# Table of minimum optical phonon frequency, formation energy, maximum zone-centre phonon frequency without LO shift and mean nearest-neighbour distance for crystals of space group P4mm that contain palladium

Values of minimum optical phonon frequency, formation energy, maximum zone-centre phonon frequency without LO shift and mean nearest-neighbour distance are given for 9 crystals of space group P4mm that contain palladium. All were calculated with PET-OMat-S in UPET 0.3.1.

```
crystal      min. optical phonon at Γ (cm⁻¹)  formation energy (eV/atom)  max. phonon at Γ, no LO shift (cm⁻¹)  mean nearest-neighbour distance (Å)
Ba2Pd4As3P                              39.3                      −0.757                                 269.0                               2.7099
Ba2Pd4Sb3P                              38.5                      −0.705                                 260.2                               2.8070
SrZrGa4Pd4                              26.3                      −0.610                                 274.1                               2.6239
Ba2Pd4Bi3P                              33.8                      −0.558                                 256.7                               2.8421
TiCoCuPd                               147.3                      −0.324                                 269.4                               2.5480
CoPdSiGe                               130.9                      −0.291                                 345.1                               2.3993
Fe5Ni2Pd2Pt                             58.4                      −0.075                                 266.5                               2.5740
MnFe3Co2Pd2                             77.4                      −0.049                                 269.5                               2.5422
CoNi4Pd2Pt                             104.7                       0.000                                 256.4                               2.5232
```

A higher formation energy mostly goes with a smaller mean nearest-neighbour distance in this set. An exception is Ba2Pd4Bi3P: its formation energy is higher than that of Ba2Pd4As3P (−0.558 eV/atom against −0.757 eV/atom), but its mean nearest-neighbour distance is larger (2.8421 Å against 2.7099 Å). Formation energy: −0.049 eV/atom (MnFe3Co2Pd2) against −0.291 eV/atom (CoPdSiGe). Mean nearest-neighbour distance: 2.5422 Å (MnFe3Co2Pd2) against 2.3993 Å (CoPdSiGe). Here too the formation energy of MnFe3Co2Pd2 is higher and its mean nearest-neighbour distance is larger, contrary to the tendency. Ba2Pd4As3P has the lowest formation energy in the table, at −0.757 eV/atom. The highest formation energy, 0.000 eV/atom, is found for CoNi4Pd2Pt.